Below are 10 crystals of four elements with their band gaps. The values come from calculations with LAK, run in VASP 6.6.1. Before these calculations, all crystal structures had been relaxed with PBE. Unlike the other values, the mean atomic mass follows directly from the formula.

| crystal | band gap (eV) | mean atomic mass (u) |
|---|---|---|
| Ti3SnPb2O9 (P4/mmm) | 1.79 | 54.7 |
| Hf2SiGeO8 (I-4) | 5.30 | 48.8 |
| SrIn2SbP (P6_3mc) | 0.44 | 94.0 |
| LaLu2ScO6 (P3m1) | 4.15 | 63.0 |
| Nb2Ag2Se3O3 (R3) | 0.00 | 68.6 |
| BaSrTi2Te6 (P-6m2) | 0.00 | 108.6 |
| AlIn3As2N2 (P3m1) | 0.00 | 68.7 |
| Sc2AlBiO6 (R3) | 3.11 | 42.2 |
| Be3TlBi2P (P-6m2) | 0.00 | 97.2 |
| AlIn4Sb2N3 (R3m) | 0.00 | 77.2 |

The mean band gap is 2.87 eV for the 5 crystals that contain oxygen and 0.09 eV for the rest. Most pairs of crystals follow one pattern. The one with the higher mean atomic mass has the smaller band gap. This does not hold for SrIn2SbP and Nb2Ag2Se3O3. SrIn2SbP has the higher mean atomic mass of the two, 94.0 u against 68.6 u. Its band gap of 0.44 eV is larger than the 0.00 eV of Nb2Ag2Se3O3.